# A comparison of formation energy, density and mean nearest-neighbour distance across crystals that contain tin

Calculations with rev-vdW-DF2 in Quantum ESPRESSO provide the formation energy, density and mean nearest-neighbour distance of the 8 crystals that contain tin shown in the table below. The column of mean atomic mass is obtained from the formula of each crystal rather than from the calculations.

| crystal | structure | formation energy (eV/atom) | density (g/cm³) | mean nearest-neighbour distance (Å) | mean atomic mass (u) |
|---|---|---|---|---|---|
| Mo2Sn3S10 | C2/m | −0.605 | 4.54 | 2.504 | 57.9 |
| ZnSnTe2 | P-6m2 | −0.169 | 4.84 | 2.761 | 109.8 |
| CdSnTeSe | P-6m2 | −0.137 | 5.02 | 2.786 | 109.4 |
| TiSn3Se5S3 | P3m1 | −0.586 | 5.12 | 2.630 | 74.6 |
| Sn2SeS | Pmc2_1 | −0.531 | 5.52 | 2.694 | 87.1 |
| PtSnS4 | P-3m1 | −0.486 | 5.88 | 2.501 | 73.7 |
| GeSnSb2Te5 | R3m | −0.141 | 6.20 | 2.984 | 119.2 |
| GeSnSb4Te8 | P2/m | −0.142 | 6.28 | 3.031 | 121.4 |

- The table shows a broad tendency for the mean atomic mass to follow the formation energy: where the formation energy is higher, the mean atomic mass is usually higher too.
- CdSnTeSe departs from this trend. Its formation energy is higher than that of GeSnSb4Te8 (−0.137 eV/atom against −0.142 eV/atom), yet its mean atomic mass is lower (109.4 u against 121.4 u).
- The mean formation energy is −0.552 eV/atom among the 4 crystals that contain sulfur and −0.147 eV/atom among those that do not.
- Of the crystals listed, CdSnTeSe has the highest formation energy, at −0.137 eV/atom, and Mo2Sn3S10 the lowest formation energy, at −0.605 eV/atom.